Calculated transverse speed of sound and Poisson's ratio of crystals that contain nitrogen

For 9 crystals that contain nitrogen, we calculated transverse speed of sound and Poisson's ratio with MACE-MPA-0, using MACE 0.3.16. The results are given in the following table.

| crystal | structure | transverse speed of sound (km/s) | Poisson's ratio |
|---|---|---|---|
| Hf2TiWN4 | P2/m | 2.91 | 0.33 |
| NbCrN2 | P3m1 | 3.03 | 0.36 |
| HfCr2WN4 | P3m1 | 3.13 | 0.32 |
| TiZnN2 | I-42d | 3.41 | 0.34 |
| Y2ScGaN4 | R3m | 3.77 | 0.30 |
| Nb2Cr2CN | P2_1/m | 4.29 | 0.30 |
| CrMo2N3 | R-3 | 4.81 | 0.29 |
| Sc3AlN | Pm-3m | 4.84 | 0.20 |
| ScN | rock salt | 6.20 | 0.17 |

Of all entries, Hf2TiWN4 shows the lowest transverse speed of sound, 2.91 km/s, and ScN the highest, 6.20 km/s. There is a general tendency for the Poisson's ratio to be lower in crystals whose transverse speed of sound is higher. An exception is found in NbCrN2 and Hf2TiWN4. The transverse speed of sound is 3.03 km/s for NbCrN2 and 2.91 km/s for Hf2TiWN4, so NbCrN2 has the higher transverse speed of sound, while its Poisson's ratio, 0.36, is higher than that of Hf2TiWN4, 0.33. The transverse speed of sound is almost equal for CrMo2N3 (4.81 km/s) and Sc3AlN (4.84 km/s), whereas the Poisson's ratio is 0.29 for the former and 0.20 for the latter.